This log entry collects the band gap and net spin moment per atom of 8 single layers, calculated at the PBE level in PySCF 2.15.1. No relaxation was part of these runs. The structures had already been relaxed with PBEsol.

<table>
<tr><th>crystal</th><th>band gap (eV)</th><th>net moment per atom (μB)</th></tr>
<tr><td>ZrHfVSe6</td><td>0.0</td><td>0.205</td></tr>
<tr><td>MoCl3</td><td>0.5</td><td>0.250</td></tr>
<tr><td>VSeS</td><td>0.0</td><td>0.307</td></tr>
<tr><td>MnBi2Se4</td><td>0.7</td><td>0.714</td></tr>
<tr><td>MnBi2S4</td><td>0.9</td><td>0.714</td></tr>
<tr><td>MnBi2Te4</td><td>0.7</td><td>0.714</td></tr>
<tr><td>Cr2Br3Cl3</td><td>1.8</td><td>0.750</td></tr>
<tr><td>CrBr2Cl</td><td>1.8</td><td>0.750</td></tr>
</table>

There is a general tendency for a larger band gap to come with a larger net spin moment per atom. Compared with VSeS, MoCl3 has a larger band gap, 0.5 eV against 0.0 eV, and nevertheless a smaller net spin moment per atom, 0.250 μB against 0.307 μB. Among the 3 crystals that contain manganese, the mean net spin moment per atom comes to 0.714 μB, while the others have a mean of 0.452 μB.